We calculated maximum shift of a host atom, defect formation energy and outward shift of the neighbours for 12 zinc vacancies in crystals that contain selenium with SevenNet-0, using SevenNet. The table gives the results.

```
crystal      crystal structure                                                               defect  max. shift of a host atom (Å)  defect formation energy (eV)  mean outward shift of neighbours (Å)
ZnSe                     I-4m2  Zn vacancy, −1% biaxial strain in the (001) plane, cell of 31 atoms                          0.160                          0.87                                 -0.16
Zn5Se4S                    R3m                           Zn vacancy (site 5 of 5), cell of 29 atoms                          0.159                          2.55                                 -0.15
Zn3Cd2Se4S                 R3m                           Zn vacancy (site 1 of 3), cell of 29 atoms                          0.269                          2.73                                 -0.12
Zn2SeS                   P-4m2                                         Zn vacancy, cell of 31 atoms                          0.175                          2.57                                 -0.08
ZnAl2Se4                   I-4                                         Zn vacancy, cell of 34 atoms                          0.088                          2.51                                 -0.08
Zn5CdTeSe5                  Cm                           Zn vacancy (site 3 of 5), cell of 35 atoms                          0.224                          2.09                                 -0.07
Zn2TeSe                   P3m1                 Zn vacancy (next to 3 Se and 1 Te), cell of 35 atoms                          0.237                          1.60                                 -0.05
Zn3SeS2                   P3m1                           Zn vacancy (site 2 of 6), cell of 35 atoms                          0.159                          2.87                                 -0.05
Zn2Hg2SeS3                P3m1                           Zn vacancy (site 2 of 2), cell of 31 atoms                          0.234                          2.90                                 -0.01
MgZnSe2                   P3m1                                         Zn vacancy, cell of 35 atoms                          0.068                          2.67                                  0.01
Zn6Cd2SeS7                P3m1                           Zn vacancy (site 3 of 6), cell of 47 atoms                          0.126                          3.30                                  0.02
Zn5Cd2Se2S5                R3m                           Zn vacancy (site 1 of 5), cell of 41 atoms                          0.119                          3.39                                  0.06
```

A higher defect formation energy generally goes with a larger outward shift of the neighbours in this set. Against this tendency, the Zn vacancy in Zn3Cd2Se4S has a higher defect formation energy than the Zn vacancy in Zn2TeSe (2.73 eV against 1.60 eV) and still a smaller outward shift of the neighbours (-0.12 Å against -0.05 Å). The outward shift of the neighbours ranges from -0.16 Å for the Zn vacancy in ZnSe to 0.06 Å for the Zn vacancy in Zn5Cd2Se2S5.